Below are the effective electron mass, effective hole mass and volume per atom of 12 crystals that contain germanium, all computed with r2SCAN+rVV10 using VASP 6.6.1.

| crystal | structure | electron mass (mₑ) | hole mass (mₑ) | volume per atom (Å³) |
|---|---|---|---|---|
| Hf2GeSnO8 | Immm | 0.37 | 1.626 | 11.51 |
| GeBi4Te6S | P-3m1 | 0.26 | 0.195 | 32.27 |
| Ge4Se3S | P-1 | 0.25 | 1.077 | 22.93 |
| SiGe3 | P-4m2 | 0.12 | 0.115 | 21.99 |
| ScGeBi3Te7 | P3m1 | 0.23 | 0.285 | 32.62 |
| CaLi2GeO4 | I-42m | 0.48 | 2.101 | 10.78 |
| GeBi3SbS7 | P3m1 | 0.25 | 0.617 | 24.64 |
| MgHfGe2O5 | P3m1 | 0.67 | 4.300 | 14.87 |
| GeBi2Se4 | R3m | 0.57 | 0.459 | 27.31 |
| GeO | P4/nmm | 0.31 | 1.344 | 13.59 |
| Ge3SnO6 | R3 | 1.34 | 0.826 | 14.15 |
| ScGeSbS4 | R3m | 0.96 | 0.651 | 22.45 |

In most cases, a crystal with a larger effective hole mass has a smaller volume per atom. GeBi3SbS7 and SiGe3 are an exception. With 0.617 mₑ against 0.115 mₑ, GeBi3SbS7 has the larger effective hole mass, yet its volume per atom of 24.64 Å³ is larger than the 21.99 Å³ of SiGe3.